## Data for crystals of space group F-43m: minimum direct gap, density and mean nearest-neighbour distance

For each of 12 crystals of space group F-43m, the table gives the minimum direct gap, density and mean nearest-neighbour distance as calculated with PBE in VASP 6.6.1.

| crystal | minimum direct gap (eV) | density (g/cm³) | mean nearest-neighbour distance (Å) |
|---|---|---|---|
| BaSrTaInO6 | 4.031 | 7.09 | 2.20 |
| HfMoPbO6 | 1.348 | 7.47 | 2.04 |
| Be4TeO7 | 1.290 | 4.07 | 1.67 |
| RbLaMgMoO6 | 2.021 | 5.70 | 2.12 |
| Al4CdSnO8 | 1.657 | 4.90 | 2.01 |
| BaSrZrSnO6 | 3.962 | 6.05 | 2.26 |
| MgIn4CdSe8 | 0.382 | 5.34 | 2.70 |
| MgZnRh4O8 | 0.816 | 6.53 | 2.04 |
| Hf5SiN8 | 1.178 | 9.81 | 2.01 |
| MoSBr | 0.782 | 5.42 | 2.50 |
| CaCdCo4O8 | 0.684 | 5.63 | 1.98 |
| CaZrSnPbO6 | 3.182 | 6.55 | 2.23 |

The data show no systematic dependence of minimum direct gap on mean nearest-neighbour distance. MgIn4CdSe8 has the largest mean nearest-neighbour distance in the table, 2.70 Å. The smallest is that of Be4TeO7, 1.67 Å.

Compared with measurement, PBE usually gives slightly larger volumes and therefore slightly lower densities. Such calculations leave open whether all of these crystals can be made. A part of them exists only on paper.